In the following table you will find 19 films that contain gallium together with their mean nearest-neighbour distance and surface energy. All of these numbers were calculated with MACE-MPA-0+D3(BJ) in MACE.

| crystal | crystal structure | film | mean nearest-neighbour distance (Å) | surface energy (J/m²) |
|---|---|---|---|---|
| Al2GaN3(010) | Imm2 | 18.7 Å | 1.8811 | 2.591 |
| Ga3AlN4(010) | Cm | 7.9 Å | 1.8823 | 2.115 |
| ScGaO3(100) | C2/m | 12.5 Å | 1.8968 | 0.834 |
| LaGaO3(11-20) | R-3c | 5.5 Å | 2.0099 | 1.235 |
| GaBiO3(001) | C2/m | 6.9 Å | 2.0553 | 0.685 |
| GaAlP2(100) | Pmn2_1 | 3.8 Å | 2.3039 | 0.934 |
| Al2GaP3(010) | Imm2 | 5.8 Å | 2.3162 | 1.113 |
| Ga5AsP4(010) | Cm | 3.9 Å | 2.3198 | 0.888 |
| Ga2AsP(010) | Cm | 5.9 Å | 2.3574 | 0.847 |
| Ga3AsP2(010) | Imm2 | 17.5 Å | 2.3612 | 1.031 |
| Al2GaAs2P(010) | Imm2 | 18.0 Å | 2.3831 | 0.907 |
| Ga2GeS(110) | I-42d | 11.9 Å | 2.3920 | 0.693 |
| GaIn2AsP2(100) | Imm2 | 6.2 Å | 2.4294 | 0.786 |
| Al2Ga3As5(11-20) | R3m | 6.1 Å | 2.4329 | 0.858 |
| Al3GaSbAs3(010) | Cm | 8.1 Å | 2.4619 | 0.799 |
| Ga3SbAs2(010) | Cc | 10.7 Å | 2.4740 | 0.705 |
| GaIn4As5(11-20) | R3m | 8.5 Å | 2.5827 | 0.645 |
| GaAlSb2(11-20) | R3m | 8.8 Å | 2.6424 | 0.686 |
| Na2LiGaAs2(110) | Cmce | 13.9 Å | 2.6665 | 0.791 |

A larger mean nearest-neighbour distance usually goes with a lower surface energy here. The tendency does not hold for Al2Ga3As5(11-20) and GaBiO3(001). The mean nearest-neighbour distance of Al2Ga3As5(11-20) is 2.4329 Å and that of GaBiO3(001) is 2.0553 Å, but the surface energy of Al2Ga3As5(11-20), 0.858 J/m², is higher than the 0.685 J/m² of GaBiO3(001). In mean nearest-neighbour distance, Ga3AlN4(010) and ScGaO3(100) are nearly twins (1.8823 Å and 1.8968 Å). In surface energy they are not, with 2.115 J/m² for Ga3AlN4(010) and 0.834 J/m² for ScGaO3(100).